### Calculated mean nearest-neighbour distance and density for crystals that contain palladium

We calculated the mean nearest-neighbour distance and density of 7 crystals that contain palladium. The method was rSCAN. The program was GPAW 26.7.0. The results are collected in the table below. The mean atomic mass is not a calculated result. It follows directly from the chemical formula.

| crystal | mean atomic mass (u) | mean nearest-neighbour distance (Å) | density (g/cm³) |
|---|---|---|---|
| K2PdC2 (P-3m1) | 41.7 | 2.0953 | 2.9 |
| KPdF3 (cubic perovskite) | 40.5 | 2.2986 | 4.4 |
| LiPd2Ge (Heusler) | 73.1 | 2.6112 | 8.9 |
| ScPdSb (half-Heusler) | 91.0 | 2.7464 | 7.1 |
| SrPdAs (P6_3/mmc) | 89.7 | 2.7631 | 6.3 |
| CuAgPdSn (Pmn2_1) | 99.1 | 2.7635 | 10.1 |
| AgAuPdSn (Pmn2_1) | 132.5 | 2.8838 | 12.4 |

The mean nearest-neighbour distance is largest for AgAuPdSn. Its value is 2.8838 Å. The mean nearest-neighbour distance is smallest for K2PdC2. Its value is 2.0953 Å. The mean nearest-neighbour distance and the mean atomic mass tend to move together. Where the mean nearest-neighbour distance is larger, the mean atomic mass is usually higher too. A few crystals may not follow this. Take KPdF3 and K2PdC2 as a counterexample. Their mean nearest-neighbour distance values are 2.2986 Å and 2.0953 Å. Their mean atomic mass values are 40.5 u and 41.7 u. So KPdF3 has the larger mean nearest-neighbour distance, but its mean atomic mass is lower.